## Tabulated ionisation energy, band gap and electron affinity for sheets that contain sulfur

For 7 sheets that contain sulfur, the ionisation energy, band gap and electron affinity were computed with PySCF using PBE+D3(BJ). The values are collected in the table below.

```json
[
  {"crystal": "GaS", "form": "2 layers", "ionisation energy (eV)": 6.026, "band gap (eV)": 2.086, "electron affinity (eV)": 3.940},
  {"crystal": "GeS2", "form": "single layer", "ionisation energy (eV)": 5.634, "band gap (eV)": 1.415, "electron affinity (eV)": 4.219},
  {"crystal": "GaInSeS", "form": "3 layers", "ionisation energy (eV)": 5.616, "band gap (eV)": 0.908, "electron affinity (eV)": 4.708},
  {"crystal": "InS", "form": "parallel, S over In", "ionisation energy (eV)": 6.219, "band gap (eV)": 1.339, "electron affinity (eV)": 4.880},
  {"crystal": "SnSeS", "form": "single layer", "ionisation energy (eV)": 6.178, "band gap (eV)": 0.921, "electron affinity (eV)": 5.253},
  {"crystal": "SnS2", "form": "single layer", "ionisation energy (eV)": 6.816, "band gap (eV)": 1.559, "electron affinity (eV)": 5.256},
  {"crystal": "Sn2Se3S", "form": "single layer", "ionisation energy (eV)": 6.260, "band gap (eV)": 0.757, "electron affinity (eV)": 5.503}
]
```

Broadly speaking, ionisation energy and electron affinity move together: the crystals whose ionisation energy is higher mostly show a larger electron affinity. The tendency is not without exceptions. Thus GaS has a higher ionisation energy than GaInSeS (6.026 eV against 5.616 eV), yet its electron affinity is smaller: 3.940 eV compared with 4.708 eV.